# Minimum direct gaps in a set of crystals that contain cadmium

Here are 7 crystals that contain cadmium. The columns show minimum direct gaps. These are calculated values. The method is TPSS, and the program is VASP. A separate method was used for the structures. They were relaxed with PBEsol first. The mean atomic mass is not a calculated result. It follows from the formula.

| crystal | mean atomic mass (u) | minimum direct gap (eV) |
|---|---|---|
| MgCdC2O6 (R-3) | 25.7 | 4.82 |
| CsYCdN2 (P-4m2) | 72.4 | 1.45 |
| CdS (zinc blende) | 72.2 | 1.35 |
| MgCd3Te4 (P-4m2) | 109.0 | 1.34 |
| KYCdN2 (P-4m2) | 53.7 | 1.32 |
| RbYCdN2 (P-4m2) | 63.0 | 1.31 |
| ZnCd2SeS2 (I-4m2) | 72.2 | 1.25 |

The mean atomic mass and the minimum direct gap show no clear relation in this table. One element moves down its group in KYCdN2 1.32 eV, RbYCdN2 1.31 eV, CsYCdN2 1.45 eV. The minimum direct gap rises at some steps and falls at others.